**Films that contain germanium: mean nearest-neighbour distance and surface energy**

With SevenNet 0.13.0, the mean nearest-neighbour distance and surface energy were computed at the SevenNet-0 level for 15 films that contain germanium, which are collected in the following table.

| crystal | crystal structure | film | mean nearest-neighbour distance (Å) | surface energy (J/m²) |
|---|---|---|---|---|
| TiGeO4(010) | Cmmm | 6.4 Å | 1.8592 | 0.50 |
| MgGeAs2(110) | I-42d | 8.4 Å | 2.4864 | 0.53 |
| LaCuAuGe2(100) | I-4m2 | 6.4 Å | 2.6493 | 0.79 |
| CaBe2Ge2(100) | P4/nmm | 4.0 Å | 2.4691 | 0.79 |
| TiVGe4(110) | F222 | 6.5 Å | 2.5240 | 0.87 |
| Pt2SiGe(010) | P2_1/m | 5.5 Å | 2.4090 | 0.87 |
| CoNiSiGe(100) | P2_1 | 13.7 Å | 2.3321 | 0.93 |
| MnAlGe(100) | P4/nmm | 9.6 Å | 2.4806 | 0.96 |
| CeNi2Ge2(100) | I4/mmm | 8.2 Å | 2.4497 | 0.98 |
| TiGe2(100) | Fddd | 6.2 Å | 2.5810 | 1.02 |
| TiNbSi2Ge2(100) | C2 | 4.3 Å | 2.6128 | 1.10 |
| NiPd2IrGe2(010) | P2_1/m | 7.5 Å | 2.4203 | 1.27 |
| MoSiGe(100) | I4mm | 4.9 Å | 2.5862 | 1.34 |
| NiGe(100) | Pnma | 13.5 Å | 2.3869 | 1.36 |
| Ge3N4(0001) | P6_3/m | 4.7 Å | 1.7999 | 1.87 |

The surface energy and the mean nearest-neighbour distance appear to be unrelated for the crystals listed here. At the upper end of the range of surface energy lies Ge3N4(0001) with 1.87 J/m². At the lower end lies TiGeO4(010) with 0.50 J/m².